## Table of density and density of states near the Fermi level across crystals of three elements

For 8 crystals of three elements we calculated the density and density of states near the Fermi level with PBE, using VASP. The results are collected in the table below. Unlike the other columns, the mean atomic mass needs no calculation, since the formula alone determines it.

```
crystal	structure	density (g/cm³)	DOS within 0.2 eV of the Fermi level (states/eV per atom)	mean atomic mass (u)
MoTeO6	P4/mmm	4.790	0.030	39.9
LiAg2Sb	Heusler	7.376	0.122	86.1
Ni6Si2Ge	P-6	7.715	0.318	53.4
HfNbSi4	Amm2	6.752	0.466	64.0
LaTiO3	P3m1	5.775	0.472	47.0
Zr3Ta3Ga4	Amm2	9.973	0.732	109.5
CoPtTe2	R-3m	9.371	0.753	127.3
Co2NiRu	Pmm2	9.868	1.234	69.4
```

The table shows a positive tendency between density of states near the Fermi level and density. A higher density of states near the Fermi level mostly comes with a higher density. A counterexample: LaTiO3 (density of states near the Fermi level 0.472 states/eV per atom, density 5.775 g/cm³) and LiAg2Sb (density of states near the Fermi level 0.122 states/eV per atom, density 7.376 g/cm³). The density of states near the Fermi level of LaTiO3 is higher, yet its density is lower.